The band gap, volume per atom and density of crystals of space group I-42m, calculated

The table gives band gap, volume per atom and density for 18 crystals of space group I-42m, calculated with HSE06 in VASP. Mean atomic mass is taken from the formula rather than calculated.

\begin{tabular}{lrrrr}
\hline
crystal & band gap (eV) & volume per atom (Å³) & mean atomic mass (u) & density (g/cm³) \\
\hline
LiAlCd2Te4 & 2.39 & 32.64 & 96.14 & 4.9 \\
Ca2InAgSe4 & 2.32 & 31.93 & 77.34 & 4.0 \\
AlCd2CuTe4 & 1.79 & 31.44 & 103.22 & 5.5 \\
AlGaIn2Te4 & 0.25 & 30.80 & 104.59 & 5.6 \\
Mg2AlCuTe4 & 2.52 & 30.60 & 81.19 & 4.4 \\
Zn2AlCuTe4 & 2.12 & 28.42 & 91.46 & 5.3 \\
GaCd2AgSe4 & 1.44 & 27.04 & 89.79 & 5.5 \\
ZnIn2SnP4 & 1.55 & 24.19 & 67.20 & 4.6 \\
Mg2AlCuSe4 & 2.75 & 24.00 & 56.88 & 3.9 \\
Mg2GaAgS4 & 3.30 & 22.17 & 44.31 & 3.3 \\
Mg2AlAgS4 & 3.55 & 22.01 & 38.96 & 2.9 \\
Cu2HgSnS4 & 0.85 & 21.58 & 71.83 & 5.5 \\
TiCu2HgS4 & 1.30 & 20.40 & 62.97 & 5.1 \\
Cu2ZnSnS4 & 1.32 & 20.11 & 54.93 & 4.5 \\
CdCu2GeS4 & 1.72 & 20.09 & 55.05 & 4.6 \\
HfSn3O8 & 3.52 & 11.27 & 55.22 & 8.1 \\
Zr3TiO8 & 5.18 & 10.98 & 37.46 & 5.7 \\
ZrHf3O8 & 6.15 & 10.94 & 62.89 & 9.5 \\
\hline
\end{tabular}

The volume per atom and the mean atomic mass broadly rise together in this table. Mg2AlAgS4 and ZrHf3O8 are an exception. The volume per atom of Mg2AlAgS4, 22.01 Å³, exceeds that of ZrHf3O8, 10.94 Å³, yet the mean atomic mass of Mg2AlAgS4 is lower: 38.96 u against 62.89 u. The 3 crystals that contain oxygen have a mean volume per atom of 11.06 Å³. The others average 25.83 Å³.